Calculated mean nearest-neighbour distance and density for crystals that contain niobium

For 9 crystals that contain niobium, the mean nearest-neighbour distance and density given below were calculated with PBE+D3(BJ) using VASP.

| crystal | structure | mean nearest-neighbour distance (Å) | density (g/cm³) |
|---|---|---|---|
| Nb2Mo2Te3Se5 | Pm | 2.61 | 7.242 |
| NbSbS4 | P3m1 | 2.55 | 4.580 |
| Nb2PdS6 | C2/m | 2.40 | 4.847 |
| NbReMo2S8 | P3m1 | 2.41 | 5.752 |
| ZrHfNbSe6 | P3m1 | 2.65 | 6.721 |
| ZrNb2WSe8 | Imm2 | 2.59 | 7.019 |
| NbSn3Se6S2 | P3m1 | 2.65 | 5.767 |
| NbBiCl | R3m | 2.70 | 7.993 |
| NbO2 | R3m | 2.08 | 5.635 |

Comparing any two crystals, the one with the larger mean nearest-neighbour distance usually has the higher density too. For NbSbS4 and NbO2, the mean nearest-neighbour distance is 2.55 Å and 2.08 Å, and the density is 4.580 g/cm³ and 5.635 g/cm³. Here the crystal with the larger mean nearest-neighbour distance has the lower density, against the tendency. A second case of this kind involves NbSn3Se6S2 and ZrNb2WSe8. Here NbSn3Se6S2 has the larger mean nearest-neighbour distance (2.65 Å versus 2.59 Å), and still the density of NbSn3Se6S2, 5.767 g/cm³, is lower than that of ZrNb2WSe8, 7.019 g/cm³. The largest mean nearest-neighbour distance belongs to NbBiCl, at 2.70 Å. The smallest belongs to NbO2, at 2.08 Å.